# Films with (11-20) faces and their density of states near the Fermi level and mean nearest-neighbour distance

This table collects density of states near the Fermi level and mean nearest-neighbour distance for 7 films with (11-20) faces, each calculated with PBE in VASP 6.6.1.

| crystal | crystal structure | film | DOS within 0.2 eV of the Fermi level (states/eV per atom) | mean nearest-neighbour distance (Å) |
|---|---|---|---|---|
| Si5C(11-20) | – | 7 Å, Si at the surface | 0.195 | 2.1086 |
| Be(11-20) | hcp | 13.6 Å | 0.083 | 2.1752 |
| Mo3P2N(11-20) | – | 10 Å, N at the surface | 0.744 | 2.2646 |
| ZnCuSe2(11-20) | R3m | 4.0 Å | 0.915 | 2.3356 |
| Re(11-20) | hcp | 5.5 Å | 0.983 | 2.5718 |
| PdTeSe(11-20) | P3m1 | 7.9 Å | 0.517 | 2.5870 |
| Hf(11-20) | hcp | 4.8 Å | 1.082 | 2.9754 |

The density of states near the Fermi level is highest for Hf(11-20) and lowest for Be(11-20), at 1.082 states/eV per atom and 0.083 states/eV per atom respectively. On the whole, density of states near the Fermi level follows mean nearest-neighbour distance: where the mean nearest-neighbour distance is larger, the density of states near the Fermi level tends to be higher. PdTeSe(11-20) and ZnCuSe2(11-20) go against this: PdTeSe(11-20) has the larger mean nearest-neighbour distance of the two (2.5870 Å against 2.3356 Å), yet its density of states near the Fermi level is lower, 0.517 states/eV per atom against 0.915 states/eV per atom. Close in mean nearest-neighbour distance, at 2.5718 Å and 2.5870 Å, the crystals Re(11-20) and PdTeSe(11-20) are far apart in density of states near the Fermi level, at 0.983 states/eV per atom and 0.517 states/eV per atom.